**Calculated formation energy, density and mean nearest-neighbour distance for crystals of three elements**

We calculated the formation energy, density and mean nearest-neighbour distance of 7 crystals of three elements with SevenNet-0, using SevenNet, and the results are collected in the table. Unlike the other columns, the mean atomic mass needs no calculation beyond the chemical formula.

\begin{tabular}{lrrrrr}
\hline
crystal & structure & formation energy (eV/atom) & density (g/cm³) & mean atomic mass (u) & mean nearest-neighbour distance (Å) \\
\hline
Hf4CN3 & Cmmm & -1.637 & 13.41 & 96 & 2.2723 \\
RbAgO & I4/mmm & -0.802 & 4.48 & 70 & 2.3519 \\
SnPb3S4 & Cmmm & -0.504 & 6.78 & 109 & 2.9770 \\
Lu4CdPd & F-43m & -0.482 & 10.10 & 153 & 2.9584 \\
ZrVMn & Imma & -0.152 & 7.05 & 66 & 2.6539 \\
TaNb2Ru9 & P-3m1 & -0.151 & 11.84 & 106 & 2.7588 \\
KInCu & half-Heusler & 0.272 & 4.06 & 72 & 3.0693 \\
\hline
\end{tabular}

The largest mean nearest-neighbour distance in the table belongs to KInCu, at 3.0693 Å, and the smallest to Hf4CN3, at 2.2723 Å. On the whole, crystals with a higher formation energy also have a larger mean nearest-neighbour distance, though the pattern is not without exceptions. ZrVMn does not fit this tendency: its formation energy is higher than that of SnPb3S4 (-0.152 eV/atom against -0.504 eV/atom), yet its mean nearest-neighbour distance is smaller (2.6539 Å against 2.9770 Å).